A table of maximum zone-centre phonon frequency without LO shift and minimum optical phonon frequency for crystals that contain silver

For this part of the report we calculated the maximum zone-centre phonon frequency without LO shift and minimum optical phonon frequency of 12 crystals that contain silver using MACE-MPA-0 in MACE 0.3.16, and the results are collected in the table. Unlike the other columns, the mean atomic mass is taken from the formula and not from the calculations.

| crystal | mean atomic mass (u) | max. phonon at Γ, no LO shift (cm⁻¹) | min. optical phonon at Γ (cm⁻¹) |
|---|---|---|---|
| Li4AlCu2Ag (R-3m) | 36.21 | 403.0 | 59.5 |
| Zr2AlAgO6 (P4/mmm) | 41.33 | 779.3 | -337.9 |
| ZnAgN (half-Heusler) | 62.42 | 145.8 | -78.7 |
| Al3InAg2 (Fmm2) | 68.58 | 244.6 | 49.8 |
| Co2Cu2Ag (C2/m) | 70.57 | 211.2 | 118.1 |
| In4Ni3Cu3Ag2 (P3m1) | 86.81 | 197.9 | 13.9 |
| Ga2Ag2TeSe3 (Fmm2) | 89.96 | 217.2 | 38.6 |
| FeAg3 (Fm-3m) | 94.86 | 159.9 | 110.4 |
| GaAgTeSe (Fmmm) | 96.04 | 248.5 | -59.5 |
| AgPdSn8 (C222) | 116.40 | 138.3 | 21.8 |
| HfAg5Sn2 (Pmm2) | 119.41 | 148.2 | 41.9 |
| AgAuPb3 (C2) | 185.29 | 106.8 | 11.4 |

The highest maximum zone-centre phonon frequency without LO shift we found belongs to Zr2AlAgO6, at 779.3 cm⁻¹. The lowest belongs to AgAuPb3, at 106.8 cm⁻¹. Crystals with a higher maximum zone-centre phonon frequency without LO shift mostly have a lower mean atomic mass. This does not hold for GaAgTeSe and ZnAgN, though: the maximum zone-centre phonon frequency without LO shift of GaAgTeSe is higher (248.5 cm⁻¹ compared with 145.8 cm⁻¹), yet its mean atomic mass is higher than that of ZnAgN (96.04 u compared with 62.42 u). A quick word on reading the phonon table: any negative value is really an imaginary frequency, so the structure would not stay stable in this form.